# Ionisation energy, minimum direct gap and electron affinity of sheets that contain selenium

The table below lists the ionisation energy, minimum direct gap and electron affinity of 10 sheets that contain selenium, calculated with PBE+D3 in GPAW. The structures used here come from an earlier relaxation with PBE+D3(BJ), a different method.

\begin{tabular}{lrrrr}
\hline
crystal & form & ionisation energy (eV) & minimum direct gap (eV) & electron affinity (eV) \\
\hline
Bi2Se3 & 3 layers & 5.487 & 0.4 & 5.11 \\
SnSe2 & turned 180°, Se over Se & 5.763 & 1.0 & 5.11 \\
InCuP2Se6 & 2 layers & 5.645 & 0.8 & 4.84 \\
InSe & turned 180°, Se over a hollow & 5.601 & 1.1 & 4.59 \\
BiSb3Te5Se & 2 layers & 4.755 & 0.4 & 4.40 \\
Bi2Sb2Te5Se & single layer & 4.954 & 1.1 & 4.14 \\
As2Se3 & single layer & 4.903 & 1.0 & 4.10 \\
GaIn2Se3 & single layer & 5.622 & 1.7 & 4.00 \\
Ga2SeS & 2 layers & 5.363 & 1.9 & 3.50 \\
ZnSe & single layer & 5.869 & 2.4 & 3.49 \\
\hline
\end{tabular}

As a rule, the larger the minimum direct gap, the smaller the electron affinity, though not without exceptions. An exception is SnSe2: its minimum direct gap is larger than that of BiSb3Te5Se (1.0 eV against 0.4 eV), yet its electron affinity is larger (5.11 eV against 4.40 eV).